Crystals that contain tin: effective hole mass and band gap

I calculated the effective hole mass and band gap for 7 crystals that contain tin with r2SCAN, using VASP, and put the results in the table below. The crystal structures were relaxed beforehand with a different method, PBEsol. The mean atomic mass is taken from the formula, not from any of the calculations.

```
crystal,structure,mean atomic mass (u),hole mass (mₑ),band gap (eV)
Si3GeSnC,P1,48,0.250,0.466
Mg2SiSnO6,R3,29,2.056,4.265
Si4Ge5Sn,Cm,59,0.140,0.528
Sr3ZrSn2O9,Cmmm,49,1.153,3.365
Ti2SnPbO6,Fm-3m,52,0.414,1.509
MgCdSn2O6,R3,47,2.188,2.364
Mg2SiSnN4,I-4,31,1.085,2.633
```

Going up in band gap, the effective hole mass mostly goes up as well: a larger band gap tends to come with a larger effective hole mass. Sr3ZrSn2O9 and MgCdSn2O6 go against it. The band gap of Sr3ZrSn2O9 is larger than that of MgCdSn2O6 (3.365 eV and 2.364 eV), but the effective hole mass of Sr3ZrSn2O9 is smaller: 1.153 mₑ compared with 2.188 mₑ. The 4 crystals that contain oxygen have a mean band gap of 2.876 eV. The rest come to 1.209 eV. Of all the crystals listed, Mg2SiSnO6 has the largest band gap and Si3GeSnC the smallest band gap: 4.265 eV and 0.466 eV, respectively. Calculations of this kind can't show whether all of these crystals can be made. A few of them exist only on paper so far.